# Minimum direct gaps of crystals of space group P2_1/c

Calculations with LDA in VASP provide the minimum direct gaps of 7 crystals of space group P2_1/c, which are given in the table below. Structural relaxation was carried out beforehand, with PBE. The mean atomic mass is not a result of the calculations. It follows directly from the chemical formula.

| crystal | mean atomic mass (u) | minimum direct gap (eV) |
|---|---|---|
| MgSiO3 | 20.1 | 4.5 |
| SiGeO4 | 27.5 | 2.8 |
| ScAl2InO6 | 31.0 | 1.9 |
| ZrO2 | 41.1 | 3.6 |
| HfTiO4 | 48.4 | 2.0 |
| ZrHfO4 | 55.6 | 3.5 |
| HfO2 | 70.2 | 3.9 |

For this set, the mean atomic mass and the minimum direct gap appear to be unrelated. The minimum direct gap is largest for MgSiO3, at 4.5 eV, and smallest for ScAl2InO6, at 1.9 eV.